# Computed mean nearest-neighbour distance, work function and net spin moment per atom for a set of films that contain nickel

I calculated the mean nearest-neighbour distance, work function and net spin moment per atom of 17 films that contain nickel with PBEsol, using Quantum ESPRESSO 7.5, and the values are collected below.

```
crystal	crystal structure	film	mean nearest-neighbour distance (Å)	work function (eV)	net moment per atom (μB)
Fe2CoNi(110)	P4/mmm	4.1 Å	2.35	4.90	2.057
Ni2Pd(11-20)	CdI2 type	6.5 Å	2.41	4.69	0.598
Fe2CoNi2(110)	I4mm	3.5 Å	2.37	4.69	1.828
InNi3Pd(100)	–	7 Å, In at the surface	2.52	4.47	0.360
NiCu(11-20)	WC type	8.6 Å	2.40	4.66	0.195
FeNi(110)	P4/mmm	8.7 Å	2.44	4.71	1.716
NiAu3Pd2(11-20)	–	8 Å, Ni at the surface	2.61	4.94	0.196
Ni3Pd2(100)	–	7 Å, Pd at the surface	2.48	5.02	0.588
NiPd(11-20)	R-3m	6.6 Å	2.48	4.63	0.555
Ni5Pt(100)	C2/m	12.2 Å	2.47	5.22	0.637
MnNi2Ge(110)	Heusler	8.1 Å	2.43	4.65	1.048
Fe2Ni(0001)	CdI2 type	4.8 Å	2.32	4.17	2.099
NiCuRu(010)	Imm2	9.0 Å	2.49	5.11	0.326
MnNi3(111)	Cu3Au type	8.1 Å	2.45	4.95	1.291
MnCoNi2(110)	F-43m	7.9 Å	2.37	4.73	1.631
CoNi(110)	P4/mmm	8.6 Å	2.40	4.88	1.246
K2Ni2Au(100)	–	7 Å, Ni at the surface	2.72	2.83	0.287
```

Fe2Ni(0001) has the largest net spin moment per atom in the table (2.099 μB), and NiCu(11-20) has the smallest net spin moment per atom (0.195 μB). The net spin moment per atom and the mean nearest-neighbour distance tend to run against each other: a larger net spin moment per atom mostly comes with a smaller mean nearest-neighbour distance.

One exception is Ni3Pd2(100): its net spin moment per atom is larger than that of NiCu(11-20) (0.588 μB against 0.195 μB), yet its mean nearest-neighbour distance is larger (2.48 Å against 2.40 Å). I also see the tendency broken for FeNi(110) against CoNi(110). With 1.716 μB, FeNi(110) has a larger net spin moment per atom than CoNi(110) (1.246 μB), while its mean nearest-neighbour distance (2.44 Å) is larger than that of CoNi(110) (2.40 Å). Averaged over the 4 crystals that contain iron, the net spin moment per atom is 1.925 μB, against 0.689 μB for the rest.